# Calculated change in volume per atom and distance to the site's neighbours for germanium-doped crystals

The change in volume per atom and distance to the site's neighbours of 17 germanium-doped crystals, calculated at the MACE-MPA-0 level with MACE, are listed in the table.

<table>
<tr><th>crystal</th><th>crystal structure</th><th>defect</th><th>change in volume (%)</th><th>mean distance to neighbours (Å)</th></tr>
<tr><td>CaBi2O4</td><td>Imma</td><td>Ge-doped, cell of 28 atoms</td><td>-3.379</td><td>1.82</td></tr>
<tr><td>NaPN2</td><td>I-42d</td><td>Ge-doped, cell of 32 atoms</td><td>3.546</td><td>1.83</td></tr>
<tr><td>HfSiSn2O8</td><td>C2/m</td><td>Ge-doped, cell of 36 atoms</td><td>-2.107</td><td>1.95</td></tr>
<tr><td>AlIn2N3</td><td>P3m1</td><td>Ge-doped, cell of 36 atoms</td><td>0.969</td><td>2.01</td></tr>
<tr><td>AlInCu2O4</td><td>R-3m</td><td>Ge-doped, cell of 32 atoms</td><td>0.971</td><td>2.02</td></tr>
<tr><td>CrAlB3</td><td>Cm</td><td>Ge-doped, cell of 30 atoms</td><td>4.118</td><td>2.07</td></tr>
<tr><td>ZnHgSiS4</td><td>I-4</td><td>Ge-doped, cell of 56 atoms</td><td>0.390</td><td>2.24</td></tr>
<tr><td>Cu3AsSe4</td><td>I-42m</td><td>Ge-doped, cell of 32 atoms</td><td>-0.411</td><td>2.44</td></tr>
<tr><td>GaInAsP</td><td>R3m</td><td>Ge-doped, cell of 28 atoms</td><td>-1.593</td><td>2.45</td></tr>
<tr><td>Ga3AlAs4</td><td>P-42m</td><td>Ge-doped, −1.2% biaxial strain in the (001) plane, cell of 32 atoms</td><td>-0.172</td><td>2.49</td></tr>
<tr><td>CuInS2</td><td>I-42d</td><td>Ge-doped, cell of 32 atoms</td><td>0.607</td><td>2.49</td></tr>
<tr><td>CaZn2P2</td><td>P-3m1</td><td>Ge-doped, cell of 30 atoms</td><td>1.271</td><td>2.52</td></tr>
<tr><td>AlGa2InSbAs3</td><td>Cm</td><td>Ge-doped, cell of 32 atoms</td><td>-1.351</td><td>2.56</td></tr>
<tr><td>Ga2In5As7</td><td>R3m</td><td>Ge-doped, cell of 42 atoms</td><td>0.687</td><td>2.63</td></tr>
<tr><td>Co3RhSi4</td><td>R3</td><td>Ge-doped, cell of 32 atoms</td><td>0.778</td><td>2.63</td></tr>
<tr><td>InAlSb2</td><td>P3m1</td><td>Ge-doped, −1% biaxial strain in the (0001) plane, cell of 36 atoms</td><td>0.105</td><td>2.73</td></tr>
<tr><td>CaMg2Bi2</td><td>P-3m1</td><td>Ge-doped, cell of 30 atoms</td><td>-1.504</td><td>2.92</td></tr>
</table>

Within this table, the change in volume per atom shows no systematic dependence on the distance to the site's neighbours. The distances to the site's neighbours range from 1.82 Å for Ge-doped CaBi2O4 to 2.92 Å for Ge-doped CaMg2Bi2.